**Crystals of space group P3_121: mean nearest-neighbour distances**

The table lists the mean nearest-neighbour distances of 6 crystals of space group P3_121, calculated with PBE+D3(BJ) in VASP 6.6.1. The column of mean atomic mass comes from the chemical formula alone.

| crystal | mean nearest-neighbour distance (Å) | mean atomic mass (u) |
|---|---|---|
| Te | 2.9169 | 128 |
| Se | 2.4444 | 79 |
| SeS3 | 2.1179 | 44 |
| S | 2.0770 | 32 |
| HgO | 2.0715 | 108 |
| SiO2 | 1.6235 | 20 |

For Te the mean nearest-neighbour distance is 2.9169 Å, the largest mean nearest-neighbour distance listed. For SiO2 it is 1.6235 Å, the smallest mean nearest-neighbour distance listed. A higher mean atomic mass mostly goes with a larger mean nearest-neighbour distance in this table. Compare HgO and SeS3: mean atomic mass 108 u against 44 u, mean nearest-neighbour distance 2.0715 Å against 2.1179 Å. Despite the higher mean atomic mass, HgO has the smaller mean nearest-neighbour distance.